Density and volume per atom of crystals of space group C2/c

This table gives density and volume per atom for 7 crystals of space group C2/c, all values calculated with r2SCAN in the unnamed code.

| crystal | density (g/cm³) | volume per atom (Å³) |
|---|---|---|
| Tl | 11.27 | 30.12 |
| Nb | 8.40 | 18.36 |
| V2O5 | 4.23 | 10.20 |
| P3N5 | 2.75 | 12.32 |
| F | 2.23 | 14.15 |
| C | 2.17 | 9.19 |
| K | 0.83 | 78.09 |

Across the table, volume per atom does not follow density in any evident way. A crystal's density follows from two quantities, the mean atomic mass and the volume per atom. Dividing the first, in u, by the second, in Å³, and multiplying by 1.6605 gives the density in g/cm³. The highest density, 11.27 g/cm³, belongs to Tl, the lowest, 0.83 g/cm³, to K.